A table of bulk modulus, volume per atom, maximum zone-centre phonon frequency without LO shift and minimum optical phonon frequency for crystals that contain gallium

We calculated the bulk modulus, volume per atom, maximum zone-centre phonon frequency without LO shift and minimum optical phonon frequency of 14 crystals that contain gallium with PBE in the unnamed plane-wave code and list the results below.

| crystal | bulk modulus (GPa) | volume per atom (Å³) | max. phonon at Γ, no LO shift (cm⁻¹) | min. optical phonon at Γ (cm⁻¹) |
|---|---|---|---|---|
| Ga2MoO6 (P4_2/mnm) | 186.63 | 10.7 | 793.92 | −27.90 |
| GaBP2 (P3m1) | 103.10 | 16.0 | 695.56 | 119.97 |
| Sc4AlGaN6 (C2/m) | 205.72 | 10.7 | 658.59 | 120.97 |
| AlGa2InO6 (R3) | 184.27 | 10.4 | 648.97 | 140.49 |
| ScGaO3 (R32) | 184.16 | 11.0 | 627.10 | 157.85 |
| AlGaBAs3 (P3m1) | 74.95 | 20.3 | 612.74 | 60.33 |
| YGaIn2N4 (Cm) | 121.94 | 15.5 | 604.71 | 85.92 |
| AlGa2As2P (Pm) | 68.07 | 22.7 | 401.15 | 60.71 |
| Ga4SbAs2P (Amm2) | 58.04 | 24.5 | 316.69 | 46.66 |
| MgGa2P2 (R-3m) | 67.48 | 19.8 | 308.74 | 85.41 |
| AlGa2In2Sb5 (R3m) | 41.46 | 32.6 | 300.53 | 27.10 |
| GaInSe3 (R-3) | 59.14 | 24.5 | 200.03 | 45.03 |
| GaInSb2 (P3m1) | 39.53 | 33.2 | 194.58 | 33.22 |
| GaIn3Sb4 (Cm) | 37.97 | 34.8 | 185.05 | 29.40 |

Ordered by volume per atom, the crystals fall roughly into the reverse order of bulk modulus. Compared with AlGa2InO6, Sc4AlGaN6 has a larger volume per atom (10.7 Å³ against 10.4 Å³) but a higher bulk modulus (205.72 GPa against 184.27 GPa), contrary to the trend. Crystals that contain antimony, 4 in number, average 31.3 Å³ in volume per atom, while the remainder average 16.2 Å³. Among these crystals, the volume per atom is largest for GaIn3Sb4 (34.8 Å³) and smallest for AlGa2InO6 (10.4 Å³).

Where the table reports a negative phonon frequency, the mode is in fact imaginary, and the structure cannot be stable in this arrangement.